We ran PBE+U calculations in GPAW 26.7.0 for 8 crystals of three elements, and the table shows the resulting net spin moment per atom and degree of spin polarisation near the Fermi level. We started from structures that had been relaxed with PBE. Mean atomic masses are taken from the formulas and are not part of the calculated output.

<table>
<tr><th>crystal</th><th>structure</th><th>mean atomic mass (u)</th><th>net moment per atom (μB)</th><th>degree of spin polarisation (%)</th></tr>
<tr><td>Ni2TeO</td><td>P2_1/m</td><td>65.25</td><td>0.144</td><td>70.15</td></tr>
<tr><td>TaRuO4</td><td>Cmmm</td><td>57.67</td><td>0.152</td><td>49.11</td></tr>
<tr><td>VWO4</td><td>Cmmm</td><td>49.80</td><td>0.355</td><td>50.15</td></tr>
<tr><td>VWO4</td><td>I-4m2</td><td>49.80</td><td>0.430</td><td>76.91</td></tr>
<tr><td>CuSnF6</td><td>R-3</td><td>37.03</td><td>0.125</td><td>100.00</td></tr>
<tr><td>V3C2F</td><td>P-4m2</td><td>32.64</td><td>1.000</td><td>88.07</td></tr>
<tr><td>MgCuO2</td><td>P3m1</td><td>29.96</td><td>0.250</td><td>86.90</td></tr>
<tr><td>CaVO3</td><td>cubic perovskite</td><td>27.80</td><td>0.200</td><td>100.00</td></tr>
</table>

There is a general trend in the table for the mean atomic mass to be lower where the degree of spin polarisation near the Fermi level is higher. The trend does not hold for CuSnF6 and MgCuO2. CuSnF6 has a higher degree of spin polarisation near the Fermi level than MgCuO2 (100.00 % and 86.90 %). Its mean atomic mass of 37.03 u is still higher than the 29.96 u of MgCuO2.